The table lists mean nearest-neighbour distance and lattice parameter b for 6 crystals of space group Amm2 that contain gold. All values were calculated with EAM in LAMMPS 22 Jul 2025.

| crystal | mean nearest-neighbour distance (Å) | b (Å) |
|---|---|---|
| AgAu2Pd3 | 2.79 | 2.803 |
| AgAu2Pt3 | 2.78 | 2.779 |
| AgAu2Pd2Pt | 2.78 | 2.776 |
| AgAu2PdPt2 | 2.77 | 2.794 |
| CuAu | 2.62 | 2.639 |
| Fe3CoAuPd | 2.60 | 3.753 |

In this table, the lattice parameter b does not follow the mean nearest-neighbour distance in any clear way.